We calculate volume per atom, formation energy and minimum direct gap for 11 crystals of four elements with r2SCAN+D3(BJ)-ATM, running the unnamed code, and list the results below. The mean atomic mass follows from the formula of each crystal and is no output of the calculations.

| crystal | structure | volume per atom (Å³) | formation energy (eV/atom) | mean atomic mass (u) | minimum direct gap (eV) |
|---|---|---|---|---|---|
| AlGa2As2P | P3m1 | 21.72 | -0.52 | 58 | 1.52 |
| Zr2AuIrSn2 | R3m | 21.80 | -0.86 | 135 | 1.63 |
| HfSn2Se3S3 | P3m1 | 24.59 | -0.91 | 83 | 1.58 |
| K2TaNbO6 | Pm | 12.76 | -2.88 | 45 | 2.71 |
| K3Ta2NbO9 | P4/mmm | 12.66 | -2.91 | 48 | 2.67 |
| BaZrAl2O6 | R32 | 10.77 | -3.20 | 38 | 3.54 |
| NaLaZr2O6 | Fm-3m | 13.90 | -3.36 | 44 | 3.13 |
| Sc2TaNbO8 | Cmmm | 11.81 | -3.39 | 41 | 2.78 |
| LaLuAl2O6 | P4/mmm | 10.25 | -3.55 | 46 | 4.23 |
| Sr2ZrTiO6 | I4/m | 12.82 | -3.56 | 41 | 3.16 |
| LaYAl2O6 | P4/mmm | 10.36 | -3.61 | 38 | 4.08 |

The formation energy and the minimum direct gap tend to move in opposite directions: a higher formation energy usually comes with a smaller minimum direct gap. Compare BaZrAl2O6 with Sc2TaNbO8: the formation energy of BaZrAl2O6 is higher (-3.20 eV/atom against -3.39 eV/atom), and still its minimum direct gap is larger, at 3.54 eV against 2.78 eV. LaLuAl2O6 has the largest minimum direct gap in the table, at 4.23 eV, and AlGa2As2P the smallest, at 1.52 eV.